The table lists band gap, ionisation energy and electron affinity for 6 films that contain silicon, calculated with HSE06 in Quantum ESPRESSO. Structures were relaxed beforehand with r2SCAN.

<table>
<tr><th>crystal</th><th>crystal structure</th><th>film</th><th>band gap (eV)</th><th>ionisation energy (eV)</th><th>electron affinity (eV)</th></tr>
<tr><td>SiO2(0001)</td><td>P3_221</td><td>9.1 Å</td><td>5.49</td><td>9.551</td><td>4.06</td></tr>
<tr><td>TiSiO4(010)</td><td>Pmc2_1</td><td>15.3 Å</td><td>4.72</td><td>7.582</td><td>2.87</td></tr>
<tr><td>TiSi3C4(11-20)</td><td>P3m1</td><td>6.3 Å</td><td>1.95</td><td>5.374</td><td>3.42</td></tr>
<tr><td>SiC(100)</td><td>C2/m</td><td>14.9 Å</td><td>1.39</td><td>4.572</td><td>3.18</td></tr>
<tr><td>La3SiI5(001)</td><td>P-1</td><td>9.1 Å</td><td>1.05</td><td>4.285</td><td>3.24</td></tr>
<tr><td>CrSi2(0001)</td><td>P6_222</td><td>10.5 Å</td><td>0.32</td><td>4.211</td><td>3.90</td></tr>
</table>

Electron affinity is largest for SiO2(0001) (4.06 eV) and smallest for TiSiO4(010) (2.87 eV). Here electron affinity says little about ionisation energy.